The table below contains 19 single layers, together with their minimum direct gap and ionisation energy as calculated in VASP with HSE06. The crystal structures had been relaxed with PBEsol before these calculations.

| crystal | minimum direct gap (eV) | ionisation energy (eV) |
|---|---|---|
| PbS | 2.18 | 4.653 |
| BAs | 1.18 | 5.182 |
| In2Te3 | 1.45 | 5.218 |
| Ge2BrN | 1.61 | 5.294 |
| ZnGa2Se4 | 1.72 | 5.300 |
| Sc2Te3 | 1.91 | 5.614 |
| HfSe3 | 1.38 | 5.676 |
| ZnGa2S4 | 2.58 | 5.847 |
| HfPtSe2S2 | 1.67 | 5.921 |
| Zr2HfSe6 | 1.97 | 5.991 |
| AlN | 4.86 | 6.128 |
| Zr3Se2S4 | 1.64 | 6.436 |
| ZnGa2O4 | 2.32 | 6.703 |
| TiSeS | 1.70 | 6.704 |
| AgSbBr4 | 2.42 | 6.792 |
| SbCl3 | 3.71 | 7.704 |
| CdGeBr6 | 2.72 | 7.784 |
| ZnCl2 | 6.30 | 8.736 |
| LuCl3 | 6.86 | 9.360 |

Of all crystals listed, LuCl3 has the largest minimum direct gap (6.86 eV), while BAs has the smallest (1.18 eV). The minimum direct gap broadly follows the ionisation energy: where the ionisation energy is higher, the minimum direct gap is mostly larger too. An exception is found in HfSe3 and PbS: although the ionisation energy of HfSe3 is higher (5.676 eV against 4.653 eV), its minimum direct gap is smaller than that of PbS (1.38 eV against 2.18 eV). The 3 crystals that contain chlorine have a mean minimum direct gap of 5.62 eV, while the others have a mean of 2.08 eV.